### Computed ionisation energy and band gap for selected films that contain carbon

For this exercise, the ionisation energy and band gap of 15 films that contain carbon were calculated with HSE06@PBE, using GPAW 26.7.0, and collected in the table below. Before these calculations, the crystal structures had been relaxed with PBE.

```
crystal	crystal structure	film	ionisation energy (eV)	band gap (eV)
Cs2TeC2SN2(100)	–	8 Å, Te at the surface	5.69	4.344
BaCO3(11-20)	R3m	8.1 Å	6.45	5.446
CO2(100)	P4_12_12	6.1 Å	10.78	7.201
PbCO3(001)	Pnma	17.1 Å	7.27	4.960
ZrSiC2(11-20)	R3m	9.9 Å	3.98	1.499
CaMgC4(010)	Cm	3.7 Å	7.60	4.670
HfSiC2(10-10)	P6_3mc	8.8 Å	4.87	1.225
Si2SnC3(100)	Imm2	9.7 Å	5.65	1.047
SrHfCO(11-20)	R3m	3.4 Å	3.29	1.253
CaBe2CS(11-20)	P3m1	6.9 Å	3.99	2.677
Al2TeC(11-20)	R3m	11.0 Å	5.06	1.348
Ga2CS(11-20)	R3m	3.5 Å	5.97	2.336
Al2CS(11-20)	R3m	8.7 Å	5.13	1.402
Si5Ge2C(100)	I-4	13.2 Å	5.13	0.872
BaMgC2O6(11-20)	R-3m	10.2 Å	7.87	5.831
```

- At one end of the range stood CO2(100), with an ionisation energy of 10.78 eV, the highest ionisation energy in the table. At the other end stood SrHfCO(11-20), with 3.29 eV.
- The table showed a tendency for the band gap to be larger in crystals whose ionisation energy was higher.
- For Si2SnC3(100) compared with ZrSiC2(11-20), the tendency was reversed. The ionisation energy was 5.65 eV against 3.98 eV, while the band gap was 1.047 eV against 1.499 eV, so Si2SnC3(100) had the higher ionisation energy and still the smaller band gap.
- The comparison of Si5Ge2C(100) and CaBe2CS(11-20) gave a further exception. For Si5Ge2C(100) the ionisation energy came out higher, at 5.13 eV against 3.99 eV, and the band gap came out smaller, at 0.872 eV against 2.677 eV.
- For Cs2TeC2SN2(100) and Si2SnC3(100), the ionisation energy hardly differed (5.69 eV against 5.65 eV), yet the band gap was 4.344 eV for the first and 1.047 eV for the second.